### Calculated density of states near the Fermi level and surface energy of films that contain gold

Listed below are the calculated density of states near the Fermi level and surface energy of 11 films that contain gold. The calculations were done with PBEsol in SIESTA.

| crystal | crystal structure | film | DOS within 0.2 eV of the Fermi level (states/eV per atom) | surface energy (J/m²) |
|---|---|---|---|---|
| AuSe(010) | C2/m | 3.8 Å | 0.2 | 0.80 |
| Ag2Au(10-11) | CdI2 type | 9.6 Å | 0.3 | 1.22 |
| CuAu5Sn6(100) | C2/m | 13.2 Å | 0.4 | 0.93 |
| AuSn2Pb2(100) | Aea2 | 13.9 Å | 0.5 | 0.66 |
| CuAu3Sn4(10-10) | P-3m1 | 7.4 Å | 0.5 | 0.96 |
| TlAuP2(11-20) | R3m | 8.1 Å | 0.6 | 0.49 |
| Al2Au(111) | antifluorite | 6.9 Å | 0.6 | 1.29 |
| La2Al6AuPt(010) | Cm | 8.7 Å | 0.7 | 1.52 |
| Zr2Au(101) | I4/mmm | 15.7 Å | 0.7 | 2.16 |
| AuPt(10-10) | R-3m | 4.9 Å | 1.0 | 1.83 |
| ScAuGe(10-10) | P6_3mc | 3.7 Å | 1.1 | 1.74 |

Looking down the table, one sees that the surface energy mostly follows the density of states near the Fermi level: crystals with a higher density of states near the Fermi level usually have a higher surface energy. The trend does not hold for TlAuP2(11-20) and Ag2Au(10-11). Although TlAuP2(11-20) has the higher density of states near the Fermi level of the two (0.6 states/eV per atom against 0.3 states/eV per atom), its surface energy is lower than that of Ag2Au(10-11) (0.49 J/m² against 1.22 J/m²).